Worked example: effective electron mass and effective hole mass of crystals that contain tungsten

Consider the 11 crystals that contain tungsten in the table below, whose effective electron mass and effective hole mass have been obtained from PBE calculations run in CP2K 2026.2. The calculations were done on structures relaxed beforehand with a separate method, PBE+D3(BJ). Note that the column for the mean atomic mass comes from the formula alone and not from the calculations.

| crystal | mean atomic mass (u) | electron mass (mₑ) | hole mass (mₑ) |
|---|---|---|---|
| WMoSe4 (P-6m2) | 99.28 | 0.5 | 0.837 |
| W2SeS3 (P3m1) | 90.47 | 0.5 | 0.667 |
| WS2 (P6_3/mmc) | 82.65 | 0.5 | 0.621 |
| W4Se7S (P3m1) | 110.02 | 0.5 | 0.933 |
| WMoTeSe3 (C2/m) | 107.38 | 0.5 | 1.029 |
| W4Se3S5 (P3m1) | 94.38 | 0.5 | 0.941 |
| WMoSe2S2 (P3m1) | 83.64 | 0.5 | 0.806 |
| WMoS4 (P-6m2) | 68.01 | 0.6 | 0.668 |
| WMo3S8 (P-6m2) | 60.68 | 0.6 | 0.692 |
| W3MoTe2Se6 (Pmm2) | 114.71 | 0.6 | 0.945 |
| WMoO4 (P-6m2) | 57.30 | 0.6 | 0.505 |

- Of all the crystals in the table, WMoTeSe3 has the largest effective hole mass, 1.029 mₑ, and WMoO4 the smallest, 0.505 mₑ.
- There is a general tendency for the mean atomic mass to be higher in crystals whose effective hole mass is larger, even if not every pair follows it.
- WMo3S8 and W2SeS3 go against this tendency. WMo3S8 has the larger effective hole mass (0.692 mₑ against 0.667 mₑ), yet its mean atomic mass is lower: 60.68 u against 90.47 u.
- The effective hole mass increases steadily through the series WMoO4 0.505 mₑ, WMoS4 0.668 mₑ, WMoSe4 0.837 mₑ, in which one element descends its group of the periodic table.